## Crystals that contain indium: elastic constant C13, elastic constant C11 and density

Below, the table shows the elastic constant C13, elastic constant C11 and density of 15 crystals that contain indium, as we calculate them with PET-OMat-S in UPET.

| crystal | C13 (GPa) | C11 (GPa) | density (g/cm³) |
|---|---|---|---|
| K6InAuS4 (R-3) | 9.50 | 22 | 2.662 |
| NaLiIn2Te2 (P-3m1) | 4.59 | 37 | 4.791 |
| In5B2As3P4 (R3m) | 40.13 | 66 | 4.781 |
| AlIn6Sb5As2 (R3m) | 21.39 | 71 | 5.208 |
| In2SbP (P-4m2) | 34.90 | 84 | 5.074 |
| AlIn4As3P2 (R3m) | 28.69 | 98 | 4.740 |
| Ga2InSbP2 (I-4m2) | 41.03 | 108 | 4.725 |
| In2CoNiBi2 (R3m) | 57.26 | 108 | 9.593 |
| AlInS3 (P6_3/mmc) | 44.20 | 115 | 3.748 |
| In4Cu7Au (P-3m1) | 74.40 | 141 | 9.645 |
| Al2InP2N (I-4m2) | 72.14 | 164 | 3.724 |
| InCuO2 (R-3m) | 89.52 | 164 | 6.132 |
| ScInB2O6 (R-3) | 97.61 | 304 | 4.350 |
| Al4GaInN6 (P3m1) | 82.49 | 319 | 4.470 |
| Sc2AlInN4 (R-3m) | 88.48 | 370 | 5.365 |

Of all the crystals here, ScInB2O6 shows the highest elastic constant C13, at 97.61 GPa, while NaLiIn2Te2 shows the lowest elastic constant C13, at 4.59 GPa. Most crystals follow one pattern here: the higher the elastic constant C13, the higher the elastic constant C11. In5B2As3P4 does not follow this trend. Its elastic constant C13 is higher than that of AlIn4As3P2 (40.13 GPa against 28.69 GPa), but its elastic constant C11 is lower (66 GPa against 98 GPa).